## Maximum shift of a host atom and maximum gap near the Fermi level calculated for point defects in crystals that contain tellurium

The table contains 11 point defects in crystals that contain tellurium together with their maximum shift of a host atom and maximum gap near the Fermi level, which were calculated with PBE in GPAW.

```
crystal      crystal structure                                                              defect  max. shift of a host atom (Å)  max. gap near the Fermi level (eV)
BiSbTe3                      –  Bi-on-Te antisite (next to 1 Bi and 2 Sb), sheet, cell of 20 atoms                           0.13                                0.64
MoTeS                        –                           Te-on-S antisite, sheet, cell of 36 atoms                           0.14                                1.13
Bi2Te3                       –                   Te vacancy (3-fold site), sheet, cell of 34 atoms                           0.14                                0.52
WTeSe                        –                                 Te vacancy, sheet, cell of 35 atoms                           0.22                                1.06
Mg3Cd3Te5Se               P3m1                          Cd vacancy (site 2 of 3), cell of 35 atoms                           0.26                                1.10
Cd8Te6SeS                 Pmm2                Cd vacancy (next to 1 Se and 3 Te), cell of 31 atoms                           0.28                                0.63
ZnHgTeS                    R3m                                  Hg-on-S antisite, cell of 28 atoms                           0.50                                0.63
Ge2SnTe2Se                P3m1                          Ge vacancy (6-fold site), cell of 23 atoms                           0.50                                0.60
GaTe                         –            Te-on-Ga antisite (site 3 of 3), sheet, cell of 36 atoms                           0.61                                0.33
MgCd3Te4                  P3m1                          Te vacancy (site 2 of 4), cell of 31 atoms                           1.38                                0.91
Ga7Te10                    R32                          Ga vacancy (site 1 of 3), cell of 33 atoms                           1.43                                0.67
```

Across the table, the maximum gap near the Fermi level did not follow the maximum shift of a host atom in any clear way. Of all the crystals in the table, the Te-on-S antisite in MoTeS had the largest maximum gap near the Fermi level (1.13 eV), and the Te-on-Ga antisite in GaTe had the smallest maximum gap near the Fermi level (0.33 eV).